# Band gaps for a set of crystals of space group Cmmm

The following values of band gaps were calculated for 6 crystals of space group Cmmm with HSE06, using VASP. The geometries used here had been relaxed with PBE+D3(BJ). The mean atomic mass is derived from the formula of each crystal and is not a calculated quantity.

\begin{tabular}{lrr}
\hline
crystal & band gap (eV) & mean atomic mass (u) \\
\hline
VF4 & 4.010 & 25.4 \\
AlCuF4 & 2.920 & 27.8 \\
AlCuCl4 & 2.878 & 38.7 \\
AlCuBr4 & 1.801 & 68.4 \\
GaCuCl4 & 1.434 & 45.8 \\
Te & 0.000 & 127.6 \\
\hline
\end{tabular}

VF4 shows the largest band gap, 4.010 eV, while Te shows the smallest band gap, 0.000 eV. Where the band gap is larger, the mean atomic mass is usually lower. The tendency does not hold for AlCuBr4 and GaCuCl4. The band gap of AlCuBr4 is larger, 1.801 eV against 1.434 eV, but its mean atomic mass, 68.4 u, is higher than that of GaCuCl4, 45.8 u. Down one group of the periodic table, the series AlCuF4 2.920 eV, AlCuCl4 2.878 eV, AlCuBr4 1.801 eV shows a band gap that falls step by step.